Consider the following 8 crystals of space group P4/mmm. Their mean nearest-neighbour distance and density of states near the Fermi level were calculated using the unnamed code at the r2SCAN+rVV10+SOC level, and the results are given in the table. Unlike the other columns, the mean atomic mass needs no calculation beyond the formula itself.

| crystal | mean atomic mass (u) | mean nearest-neighbour distance (Å) | DOS within 0.2 eV of the Fermi level (states/eV per atom) |
|---|---|---|---|
| Al3Ni2Ru | 50 | 2.506 | 0.3 |
| Al3Co2Ru | 50 | 2.482 | 0.3 |
| Al3Cu2Ru | 52 | 2.552 | 0.2 |
| Al3Rh2Ru | 65 | 2.556 | 0.2 |
| GaInAg2 | 100 | 2.938 | 0.3 |
| InAg2Ge | 101 | 2.953 | 0.3 |
| La2GaIn | 116 | 3.299 | 0.5 |
| InAg2Au | 132 | 2.878 | 0.3 |

The largest mean nearest-neighbour distance in the table belongs to La2GaIn, at 3.299 Å, and the smallest to Al3Co2Ru, at 2.482 Å. Crystals with a larger mean nearest-neighbour distance tend, on the whole, to have a higher mean atomic mass as well. This does not hold for every pair. Although the mean nearest-neighbour distance of InAg2Ge (2.953 Å) is larger than that of InAg2Au (2.878 Å), the mean atomic mass of InAg2Ge is lower: 101 u against 132 u.